The density of states near the Fermi level and work function of 16 single layers were obtained from PBEsol calculations run in VASP, and the results are tabulated here.

| crystal | DOS within 0.2 eV of the Fermi level (states/eV per atom) | work function (eV) |
|---|---|---|
| WSnO3 | 0.553 | 3.76 |
| YH | 0.858 | 4.04 |
| CdSnTe2 | 0.380 | 4.31 |
| AlPd5I2 | 0.368 | 4.31 |
| CoPd5I2 | 1.213 | 4.32 |
| ReWTe4 | 0.352 | 4.39 |
| V2PTe2 | 0.601 | 4.53 |
| SrSbSe2Br | 0.360 | 4.71 |
| ZrWS4 | 0.500 | 5.30 |
| Ti3Se4S2 | 0.276 | 5.41 |
| ZrSn3Se8 | 0.117 | 5.81 |
| HfGe3Se6S2 | 0.274 | 5.83 |
| TiTaS4 | 0.658 | 6.01 |
| Nb2MoS6 | 0.664 | 6.07 |
| RuO2 | 1.008 | 6.27 |
| FeNiO4 | 0.365 | 7.32 |

In this set of crystals, the density of states near the Fermi level gave no clear indication of the work function. A mean density of states near the Fermi level of 0.257 states/eV per atom was found for the 4 crystals that contain selenium, compared with 0.627 states/eV per atom for the remaining ones.

The calculated density of states near the Fermi level was highest for CoPd5I2 (1.213 states/eV per atom) and lowest for ZrSn3Se8 (0.117 states/eV per atom). The density of states near the Fermi level of AlPd5I2, 0.368 states/eV per atom, was close to that of FeNiO4, 0.365 states/eV per atom. Their work functions differed clearly, however: 4.31 eV against 7.32 eV.